The values in the following table, the density, density of states near the Fermi level and volume per atom of 8 crystals of space group I4mm, were obtained from optB88-vdW calculations in CP2K.

| crystal | density (g/cm³) | DOS within 0.2 eV of the Fermi level (states/eV per atom) | volume per atom (Å³) |
|---|---|---|---|
| Hg5Te2SeS2 | 9.0 | 0.5 | 25.961 |
| Ti3TaGe2 | 7.9 | 0.8 | 16.403 |
| HfTi3Ge2 | 7.5 | 1.0 | 17.168 |
| LaIrSi3 | 7.4 | 0.3 | 18.619 |
| LaRhGe3 | 7.3 | 0.3 | 20.923 |
| Ti3NbGe2 | 6.4 | 0.8 | 16.534 |
| ZrTi3Ge2 | 6.0 | 1.0 | 17.421 |
| LaBC | 4.7 | 0.5 | 18.869 |

Among these crystals, LaBC has the lowest density, 4.7 g/cm³, and Hg5Te2SeS2 the highest, 9.0 g/cm³. Knowing the density of states near the Fermi level of one of these crystals tells us little about its density.